# Calculated change in volume per atom and maximum gap near the Fermi level of point defects in crystals that contain cadmium

Each of the 10 point defects in crystals that contain cadmium below appears with its change in volume per atom and maximum gap near the Fermi level. The values come from calculations with PBE in VASP.

```
crystal     crystal structure                                                             defect  change in volume (%)  max. gap near the Fermi level (eV)
Cd5Te4S                   R3m                                         In-doped, cell of 30 atoms                  1.23                                 0.2
MgZn4CdO6                P3m1                                         In-doped, cell of 36 atoms                  2.08                                 0.3
ZnCdTeSe                 Pmm2                                         Cl-doped, cell of 32 atoms                  2.14                                 0.6
Zn2Cd2HgS5                R3m                                         Te-doped, cell of 30 atoms                  2.38                                 0.7
MgZn2Cd2O5                R3m                                         Sb-doped, cell of 30 atoms                  0.29                                 0.7
CdS                     I-4m2  Li-doped, +2% biaxial strain in the (001) plane, cell of 32 atoms                 -1.29                                 1.1
MgCdS2                    R3m                                         As-doped, cell of 28 atoms                  1.05                                 1.3
CdSiO3                    R32                                         Zn-doped, cell of 40 atoms                 -1.05                                 1.7
HfAl2CdO6               P-3m1                                         Zn-doped, cell of 40 atoms                 -1.66                                 1.8
Sc2CdS4                   I-4                                         Zn-doped, cell of 35 atoms                 -1.09                                 2.4
```

On the whole, the maximum gap near the Fermi level falls as the change in volume per atom rises: where the change in volume per atom is larger, the maximum gap near the Fermi level is mostly smaller. Compare Te-doped Zn2Cd2HgS5 with In-doped Cd5Te4S: the change in volume per atom of Te-doped Zn2Cd2HgS5, 2.38 %, exceeds that of In-doped Cd5Te4S, 1.23 %, yet the maximum gap near the Fermi level of Te-doped Zn2Cd2HgS5, 0.7 eV, is larger than the 0.2 eV of In-doped Cd5Te4S. Another pair runs against the tendency. Although Zn-doped CdSiO3 shows the larger change in volume per atom (-1.05 %, compared with -1.29 % for Li-doped CdS), its maximum gap near the Fermi level of 1.7 eV is larger than that of Li-doped CdS (1.1 eV). Averaged over the 4 crystals that contain zinc, the change in volume per atom comes to 1.72 %, compared with -0.47 % for the rest.